For 19 crystals of space group R3m that contain arsenic, the mean nearest-neighbour distance and density given here were calculated with r2SCAN, using VASP. The mean atomic mass is included for reference. It is derived from the composition, not calculated.

```
crystal,mean nearest-neighbour distance (Å),density (g/cm³),mean atomic mass (u)
MgSnAs2,2.582,4.39,73
InB3As2N2,1.770,5.43,41
Ga2In2SbAs3,2.547,5.46,89
Al2In3Sb2As3,2.606,4.99,87
GaBSbAs,2.229,5.61,69
AlGa2InSbAs3,2.522,5.07,78
Ga5SbAsP3,2.401,4.74,64
AlB4As4N,1.955,4.83,38
Ga4SbAsP2,2.410,4.87,67
Ga2In2AsN3,2.084,6.16,61
Al5SbAs2P2,2.429,3.37,47
In7As5P2,2.606,5.31,89
Al2In2Sb3As,2.655,4.92,90
MgSnAsP,2.514,3.91,62
Ga5Sb2As3,2.502,5.38,82
B5SbAsP3,1.999,4.28,34
Al2BiAs,2.542,5.12,84
B4SbAs5,2.117,5.46,54
Ga2In2AsP3,2.453,4.72,67
```

The largest mean nearest-neighbour distance in the table belongs to Al2In2Sb3As (2.655 Å), the smallest to InB3As2N2 (1.770 Å). A tendency can be seen for the mean atomic mass to be higher in those crystals whose mean nearest-neighbour distance is larger. One departure from this pattern concerns MgSnAsP and GaBSbAs. The mean nearest-neighbour distance of MgSnAsP is larger (2.514 Å against 2.229 Å), while its mean atomic mass is lower (62 u against 69 u). A similar mean nearest-neighbour distance does not imply a similar mean atomic mass: Ga2In2SbAs3 and MgSnAsP, at 2.547 Å and 2.514 Å, have mean atomic mass values of 89 u and 62 u.